Elastic constant C12, volume per atom and longitudinal speed of sound across crystals that contain aluminium

For 9 crystals that contain aluminium, I ran SevenNet-l3i5 calculations in SevenNet 0.13.0 and collected the elastic constant C12, volume per atom and longitudinal speed of sound in the table below.

| crystal | C12 (GPa) | volume per atom (Å³) | longitudinal speed of sound (km/s) |
|---|---|---|---|
| ScAl3O6 (R-3) | 127 | 10.069 | 9.31 |
| YAlGa2O6 (R3) | 151 | 10.841 | 6.85 |
| MnAlFe2 (Heusler) | 168 | 11.464 | 6.20 |
| SrAl2Ge2O8 (P-3) | 71 | 15.105 | 6.01 |
| CsAlSiO4 (P6_3) | 33 | 16.605 | 5.91 |
| La2YAlO6 (R-3) | 109 | 13.362 | 5.90 |
| Al2Ga4As3P3 (P3m1) | 47 | 22.177 | 5.23 |
| Li2TiAl (Heusler) | 33 | 15.061 | 5.10 |
| NaAlSi (P4/nmm) | 18 | 20.811 | 4.99 |

Al2Ga4As3P3 has the largest volume per atom in the table at 22.177 Å³, and ScAl3O6 the smallest volume per atom at 10.069 Å³. The elastic constant C12 and the volume per atom tend to move in opposite directions in this table.

MnAlFe2 has a higher elastic constant C12 than ScAl3O6 (168 GPa vs. 127 GPa), yet the volume per atom of MnAlFe2 is larger: 11.464 Å³ vs. 10.069 Å³. The mean volume per atom is 13.196 Å³ among the 5 crystals that contain oxygen and 17.378 Å³ among the others.